In the table that follows, each of 6 germanium-doped crystals is listed with its substitution energy, maximum atomic spin moment and change in volume per atom, as calculated in VASP 6.6.1 with r2SCAN.

```json
[
  {"crystal": "AlN", "crystal structure": "wurtzite", "defect": "Ge-doped, cell of 36 atoms", "substitution energy (eV)": 5.5, "max. spin moment of an atom (μB)": 0.217, "change in volume (%)": 1.7},
  {"crystal": "Li3BN2", "crystal structure": "P4_2/mnm", "defect": "Ge-doped, cell of 24 atoms", "substitution energy (eV)": 4.7, "max. spin moment of an atom (μB)": 0.238, "change in volume (%)": 7.4},
  {"crystal": "MgSiAs2", "crystal structure": "I-42d", "defect": "Ge-doped, cell of 32 atoms", "substitution energy (eV)": 1.7, "max. spin moment of an atom (μB)": 0.275, "change in volume (%)": 0.5},
  {"crystal": "Mg2InSbN4", "crystal structure": "Pmn2_1", "defect": "Ge-doped, cell of 32 atoms", "substitution energy (eV)": 0.6, "max. spin moment of an atom (μB)": 0.302, "change in volume (%)": -1.5},
  {"crystal": "ScAl2GaO6", "crystal structure": "R3", "defect": "Ge-doped, cell of 40 atoms", "substitution energy (eV)": 6.2, "max. spin moment of an atom (μB)": 0.333, "change in volume (%)": 2.1},
  {"crystal": "GaFe3", "crystal structure": "Fm-3m", "defect": "Ge-doped, cell of 32 atoms", "substitution energy (eV)": 0.2, "max. spin moment of an atom (μB)": 2.638, "change in volume (%)": -0.3}
]
```

The substitution energy ranges from 0.2 eV for Ge-doped GaFe3 up to 6.2 eV for Ge-doped ScAl2GaO6. The change in volume per atom and the substitution energy tend to rise together: where the change in volume per atom is larger, the substitution energy is usually higher too. A case that runs against it is Ge-doped Li3BN2, whose change in volume per atom of 7.4 % exceeds the 1.7 % of Ge-doped AlN, while its substitution energy of 4.7 eV is lower than the value for Ge-doped AlN, 5.5 eV.

We treat the defects as neutral and take their energies for atoms exchanged with the pure elements.